## Computed elastic constant C44, elastic constant C11 and longitudinal speed of sound for crystals of three elements

Each row holds one of 17 crystals of three elements, together with its elastic constant C44, elastic constant C11 and longitudinal speed of sound. The values come from MACE-MPA-0 calculations run in MACE.

| crystal | structure | C44 (GPa) | C11 (GPa) | longitudinal speed of sound (km/s) |
|---|---|---|---|---|
| CoIrRu | P3m1 | 141.54 | 583.7 | 5.90 |
| Zr3NbO8 | I4/mmm | 45.78 | 519.3 | 7.64 |
| HfMo2N3 | P-6m2 | 148.57 | 494.2 | 7.05 |
| TiNbN2 | P4/mmm | 63.54 | 425.4 | 7.92 |
| Ni8CN | Fm-3m | 66.42 | 361.4 | 6.30 |
| AlIn4N5 | R-3m | 97.04 | 321.6 | 6.44 |
| LiZnN | half-Heusler | 69.02 | 256.6 | 6.86 |
| In3BiO6 | R3 | 52.12 | 224.8 | 5.10 |
| Zn2In2O5 | P6_3/mmc | 44.73 | 208.8 | 5.69 |
| Y2PN | P4/mmm | 63.51 | 200.2 | 6.53 |
| Ti2Al3Co | P4mm | 93.20 | 191.0 | 6.81 |
| AlGa2P3 | P3m1 | 36.86 | 149.6 | 6.39 |
| BaEu3O4 | Pm-3m | 50.74 | 147.7 | 4.40 |
| Sc5NiSb3 | P6_3/mcm | 33.10 | 140.1 | 4.60 |
| CdGeAs2 | I-42d | 25.18 | 78.6 | 3.88 |
| GaAuSe2 | R3m | 5.03 | 74.6 | 2.60 |
| CsErS4 | P4/nbm | 14.40 | 70.3 | 3.88 |

Of all entries, TiNbN2 has the highest longitudinal speed of sound (7.92 km/s) and GaAuSe2 the lowest (2.60 km/s). Crystals with a higher longitudinal speed of sound mostly have a higher elastic constant C11 as well, though the rule does not hold for every pair. One exception is LiZnN: its longitudinal speed of sound is higher than that of CoIrRu (6.86 km/s against 5.90 km/s), yet its elastic constant C11 is lower, at 256.6 GPa against 583.7 GPa.